**Table of c-axis lattice thermal conductivity at 300 K, bulk modulus and elastic constant C33: crystals that contain cadmium**

Below are 7 crystals that contain cadmium. Their c-axis lattice thermal conductivity at 300 K, bulk modulus and elastic constant C33 come from PET-OMAD-S calculations run in UPET.

| crystal | structure | c-axis lattice thermal conductivity at 300 K (W/(m K)) | bulk modulus (GPa) | C33 (GPa) |
|---|---|---|---|---|
| Mg2Zn2CdS5 | I-4m2 | 5.87 | 64.17 | 83.77 |
| CdS | wurtzite | 16.18 | 60.16 | 94.26 |
| Cd3HgS4 | P-4m2 | 1.92 | 59.82 | 70.78 |
| Mg2CdS3 | I-4m2 | 5.93 | 57.45 | 67.98 |
| Cd5Se4S | R3m | 6.13 | 52.59 | 82.84 |
| CdSe | wurtzite | 8.67 | 51.29 | 82.01 |
| Mg2Cd2HgTe5 | R3m | 1.16 | 38.05 | 58.16 |

No crystal here has a c-axis lattice thermal conductivity at 300 K above that of CdS, which is 16.18 W/(m K), and none has one below that of Mg2Cd2HgTe5, which is 1.16 W/(m K). Sorting by elastic constant C33 roughly sorts by c-axis lattice thermal conductivity at 300 K as well, in the same direction. Compare Mg2Zn2CdS5 and CdSe: the elastic constant C33 is 83.77 GPa for Mg2Zn2CdS5 and 82.01 GPa for CdSe, while the c-axis lattice thermal conductivity at 300 K is 5.87 W/(m K) and 8.67 W/(m K). So here the higher elastic constant C33 goes with the lower c-axis lattice thermal conductivity at 300 K.